**Data brief: band gaps of crystals of three elements**

Below are band gaps of 9 crystals of three elements. None of the values is measured. They were computed in GPAW 26.7.0 with GLLB-SC. Structure relaxation used a different method: HSE06. The formula determines the mean atomic mass. No calculation was involved.

```
crystal	mean atomic mass (u)	band gap (eV)
ZrTiO4 (Pmmm)	33.8	4.0
AlCuS2 (I-42d)	38.7	3.8
BaTiO3 (P4mm)	46.6	3.9
HfTiO4 (I-4m2)	48.4	4.5
GaCuS2 (I-42d)	49.3	2.2
CuBSe2 (I-42d)	58.1	2.7
GaCuSe2 (I-42d)	72.8	1.1
GaCuTe2 (I-42d)	97.1	0.9
Mg3HgTe4 (P-43m)	98.0	2.1
```

No crystal here exceeds HfTiO4 in band gap, at 4.5 eV. None falls below GaCuTe2, at 0.9 eV. The mean atomic mass and the band gap tend to move in opposite directions. Crystals with a higher mean atomic mass mostly have a smaller band gap. Compare HfTiO4 with AlCuS2. The mean atomic mass of HfTiO4 is higher, at 48.4 u against 38.7 u. The band gap of HfTiO4 is larger, at 4.5 eV against 3.8 eV. This breaks the trend. Split the table by whether the crystals contain gallium. The 3 that do average 1.4 eV in band gap. The rest average 3.5 eV. HfTiO4 and GaCuS2 have nearly the same mean atomic mass: 48.4 u and 49.3 u. Their band gaps differ clearly: 4.5 eV and 2.2 eV. Take GaCuS2 2.2 eV, GaCuSe2 1.1 eV, GaCuTe2 0.9 eV. Only one element differs, each a row further down the same group. The band gap drops at every step.